# Crystals that contain iron: net spin moment per atom and density of states at the Fermi level

For 6 crystals that contain iron, the net spin moment per atom and density of states at the Fermi level were calculated with r2SCAN+rVV10, using VASP. The results are given in the following table. The atomic positions and cell shapes were taken from an earlier relaxation with PBEsol. The mean atomic mass required no calculation of the crystal and was obtained from the formula alone.

| crystal | structure | net moment per atom (μB) | DOS at the Fermi level (states/eV per atom) | mean atomic mass (u) |
|---|---|---|---|---|
| Fe2CoPd | P4/mmm | 2.0 | 0.86 | 69.3 |
| Fe2CoNi | P4/mmm | 2.0 | 0.91 | 57.3 |
| LaFe2BiO6 | R3 | 0.6 | 0.48 | 55.6 |
| TiFe2BiO6 | R3 | 0.9 | 0.53 | 46.5 |
| ScFe2BiO6 | R3 | 0.7 | 0.68 | 46.2 |
| AlFe2BiO6 | R3 | 0.6 | 0.57 | 44.4 |

The net spin moment per atom and the density of states at the Fermi level tended to rise together: where the net spin moment per atom was larger, the density of states at the Fermi level was usually higher as well. This did not hold for TiFe2BiO6 and ScFe2BiO6. The net spin moment per atom of TiFe2BiO6, 0.9 μB, exceeded that of ScFe2BiO6, 0.7 μB, but the density of states at the Fermi level of TiFe2BiO6 was lower, at 0.53 states/eV per atom against 0.68 states/eV per atom.